### Crystals of two elements and their calculated Debye temperature and elastic constant C12

For 7 crystals of two elements, the Debye temperature and elastic constant C12 given here were obtained from RPBE calculations carried out with SIESTA 5.4.2.

```
crystal    structure  elastic Debye temperature (K)  C12 (GPa)
MgTe        wurtzite                         186.75         27
HgTe        wurtzite                         137.06         37
RhW           P4/mmm                         413.68         95
ScPt       CsCl type                         262.29        111
GaAs            Pa-3                         313.80         28
HfAs       rock salt                         282.71         35
HgTe     zinc blende                         134.52         34
```

The elastic constant C12 is highest for ScPt, at 111 GPa, and lowest for MgTe, at 27 GPa. Within this set, knowing the Debye temperature of a crystal says little about its elastic constant C12. A mean elastic constant C12 of 33 GPa is found for the 3 crystals that contain tellurium, against 67 GPa for all other entries.